Computed change in volume per atom and distance to the site's neighbours of point defects in crystals that contain gallium

The table below lists 15 point defects in crystals that contain gallium with their change in volume per atom and distance to the site's neighbours. All of these values come from PET-OMAD-S calculations run in UPET.

| crystal | crystal structure | defect | change in volume (%) | mean distance to neighbours (Å) |
|---|---|---|---|---|
| AlGa2N3 | R3 | 8.33% S | 5.06 | 2.2685 |
| GaSb | zinc blende | 6.25% Sn | 1.43 | 2.8072 |
| GaAlAs2 | R3m | Mg-doped, cell of 28 atoms | 1.30 | 2.5613 |
| Zr5Ga3O | P6_3/mcm | Sn-doped, cell of 36 atoms | 0.93 | 2.7746 |
| GaCu6Sn | P-6m2 | Hg-doped, cell of 48 atoms | 0.87 | 2.7254 |
| GaIn3N4 | P-42m | 8.33% Pb, +0.75% biaxial strain in the (001) plane | 0.78 | 2.1989 |
| Ga2AsP | P3m1 | Si-doped, cell of 32 atoms | 0.67 | 2.3689 |
| GaIn2Sb3 | Pm | Te-doped, cell of 24 atoms | 0.55 | 2.8728 |
| GaAs | wurtzite | Bi-doped, −1.2% biaxial strain in the (0001) plane, cell of 72 atoms | 0.42 | 2.6371 |
| CaGaAgSb2 | P3m1 | In-doped, cell of 30 atoms | -0.35 | 3.4866 |
| Ga6InSb5As2 | R3m | 5% Se | -0.45 | 2.6097 |
| Ga2O3 | R-3c | Al-doped, cell of 40 atoms | -0.75 | 1.9409 |
| Ga4In2Au3 | P-3m1 | 25% Zn | -1.22 | 2.8648 |
| AlGa2InSb4 | Pmm2 | 6.25% Ge | -1.29 | 2.5291 |
| Al3GaP4 | Cc | 6.25% C | -2.98 | 2.0341 |

If you scan the change in volume per atom column, the top value belongs to AlGa2N3 with 8.33% S with 5.06 % and the bottom value to Al3GaP4 with 6.25% C with -2.98 %. In this table there is no clear connection between the change in volume per atom and the distance to the site's neighbours.